**Mean nearest-neighbour distance and ionisation energy: results for films with (100) faces**

This table covers 9 films with (100) faces. Listed are mean nearest-neighbour distance and ionisation energy, calculated at the LDA level with SIESTA.

```
crystal       crystal structure    film  mean nearest-neighbour distance (Å)  ionisation energy (eV)
BaZnAsF(100)             P4/nmm   8.4 Å                               2.4855                     3.6
GaInTeS(100)             Pmn2_1   6.1 Å                               2.5227                     5.0
CaMnO3(100)                Pnma  10.6 Å                               1.9017                     5.4
Cd2TeSe(100)             Pmn2_1   8.9 Å                               2.6382                     5.7
HfO2(100)              P4_2/nmc   3.5 Å                               1.9639                     6.3
HfTiO4(100)               I-4m2   7.8 Å                               1.8873                     7.0
SnO2(100)              I4_1/amd   8.0 Å                               2.0186                     7.1
TiO2(100)                  Pbcn   9.2 Å                               1.8358                     8.0
GeO2(100)                rutile  11.2 Å                               1.8631                     8.5
```

- In most pairs of crystals, the one with the higher ionisation energy has the smaller mean nearest-neighbour distance.
- An exception: Cd2TeSe(100) has an ionisation energy of 5.7 eV against 3.6 eV for BaZnAsF(100), so the higher value, but a mean nearest-neighbour distance of 2.6382 Å against 2.4855 Å, which is larger.
- Of all entries, GeO2(100) shows the highest ionisation energy and BaZnAsF(100) the lowest: 8.5 eV against 3.6 eV.